### Density and mean nearest-neighbour distance of crystals of two elements

The table lists density and mean nearest-neighbour distance for 10 crystals of two elements, calculated with MACE-MPA-0 in MACE 0.3.16. Mean atomic mass is taken from the formula alone.

```
crystal             mean atomic mass (u)  density (g/cm³)  mean nearest-neighbour distance (Å)
Sc2O3 (P-42_1c)                       28              3.1                               2.0166
VCo2 (CdI2 type)                      56              8.1                               2.4888
Al3Rh2 (P-3m1)                        57              6.1                               2.5242
TiMo (CsCl type)                      72              7.5                               2.7419
InCo2 (C2/m)                          78              9.0                               2.5264
MnTe (rock salt)                      91              6.3                               2.8941
AgPd3 (Cu3Au type)                   107             11.1                               2.8276
InPd (P-3m1)                         111              9.2                               2.7163
Ta3Cu4 (I4/mmm)                      114             12.8                               2.6296
GdBi (rock salt)                     183              9.3                               3.1996
```

The density of Ta3Cu4, 12.8 g/cm³, is the highest in the table. That of Sc2O3, 3.1 g/cm³, is the lowest. A higher density generally goes with a higher mean atomic mass here, though not in every case.

One exception: the density of VCo2 is higher than that of MnTe, 8.1 g/cm³ against 6.3 g/cm³, yet its mean atomic mass, 56 u, is lower than 91 u. MnTe is less dense than VCo2 despite its heavier atoms. They take up more room: 24.24 Å³ per atom against 11.50 Å³. With density at 9.2 g/cm³ for InPd and 9.3 g/cm³ for GdBi, mean atomic mass still separates them: 111 u and 183 u.